**Band gaps for a set of crystals of two elements**

Calculations with r2SCAN+D3(BJ) in the unnamed plane-wave code have given us the band gaps of 10 crystals of two elements, which are set out in the table below. Structural relaxation had already been carried out with r2SCAN before these values were calculated. The mean atomic mass depends only on the formula, so it is not an outcome of the calculations.

```
crystal  structure  band gap (eV)  mean atomic mass (u)
Lu2O3         R-3c          4.621                 79.59
Si3Ge11         Cm          0.669                 63.08
ZrO2        P2_1/c          4.155                 41.07
WMo2          C2/m          0.000                125.25
SnO2          C2/m          1.832                 50.24
HfO2        P2_1/c          4.593                 70.16
CuP2        P2_1/c          1.011                 41.83
NaC           Immm          3.788                 17.50
SiC            R3m          2.388                 20.05
Ga2O3         C2/m          3.023                 37.49
```

Knowing the mean atomic mass of a crystal in this table tells us little about its band gap.